**Crystals of space group P-3m1: density of states near the Fermi level and maximum atomic spin moment**

For 6 crystals of space group P-3m1, density of states near the Fermi level and maximum atomic spin moment were computed at the rSCAN level with VASP, as listed below. All geometries come from a prior relaxation with PBEsol. Unlike the other columns, mean atomic mass follows directly from the formula.

\begin{tabular}{lrrr}
\hline
crystal & mean atomic mass (u) & DOS within 0.2 eV of the Fermi level (states/eV per atom) & max. spin moment of an atom (μB) \\
\hline
ScTiAl2O6 & 24 & 0.2 & 0.9 \\
TiNb2O6 & 37 & 0.9 & 0.7 \\
CrCuTe2 & 93 & 0.3 & 3.4 \\
CrAgTe2 & 104 & 0.3 & 3.4 \\
Co3Pt2 & 113 & 0.9 & 2.0 \\
CrAuTe2 & 126 & 0.3 & 3.5 \\
\hline
\end{tabular}

The maximum atomic spin moment and the mean atomic mass tend to increase together across the table. Counterexample: CrCuTe2, maximum atomic spin moment 3.4 μB, mean atomic mass 93 u, against Co3Pt2, maximum atomic spin moment 2.0 μB, mean atomic mass 113 u. The maximum atomic spin moment is larger for CrCuTe2, the mean atomic mass lower. The maximum atomic spin moment ranges from 0.7 μB for TiNb2O6 to 3.5 μB for CrAuTe2. For the remaining entries the mean maximum atomic spin moment is 1.2 μB, against 3.4 μB for the 3 that contain tellurium.